# Distance to the site's neighbours, density of states near the Fermi level and change in volume per atom of arsenic-doped crystals

The rows hold 7 arsenic-doped crystals. Their distance to the site's neighbours, density of states near the Fermi level and change in volume per atom are calculated values, obtained with PBEsol in the unnamed plane-wave code.

| crystal | crystal structure | defect | mean distance to neighbours (Å) | DOS within 0.4 eV of the Fermi level (states/eV per atom) | change in volume (%) |
|---|---|---|---|---|---|
| GeSn4 | C2/m | As-doped, cell of 30 atoms | 2.710 | 0.157 | -0.61 |
| W4Si5Ge3 | Amm2 | As-doped, cell of 24 atoms | 2.687 | 0.196 | 0.21 |
| PdPt3Si4 | Pm | As-doped, cell of 32 atoms | 2.669 | 0.269 | 1.06 |
| TiWPC | R3m | As-doped, cell of 28 atoms | 2.613 | 0.496 | 0.81 |
| MnCoTeC | Pmn2_1 | As-doped, cell of 32 atoms | 2.418 | 0.679 | 2.80 |
| Ti3Ta2Si3 | Ama2 | As-doped, cell of 32 atoms | 2.754 | 0.773 | 0.24 |
| V3Si | Pm-3n | As-doped, cell of 32 atoms | 2.623 | 1.214 | 0.25 |

Where the change in volume per atom is larger, the distance to the site's neighbours is mostly smaller. As-doped PdPt3Si4 and As-doped TiWPC go against this. As-doped PdPt3Si4 has the larger change in volume per atom (1.06 % against 0.81 %) but the larger distance to the site's neighbours (2.669 Å against 2.613 Å). The largest distance to the site's neighbours belongs to As-doped Ti3Ta2Si3 (2.754 Å), and the smallest distance to the site's neighbours to As-doped MnCoTeC (2.418 Å). Split the table. The 4 crystals that contain silicon average 2.683 Å in distance to the site's neighbours, the remaining ones 2.580 Å.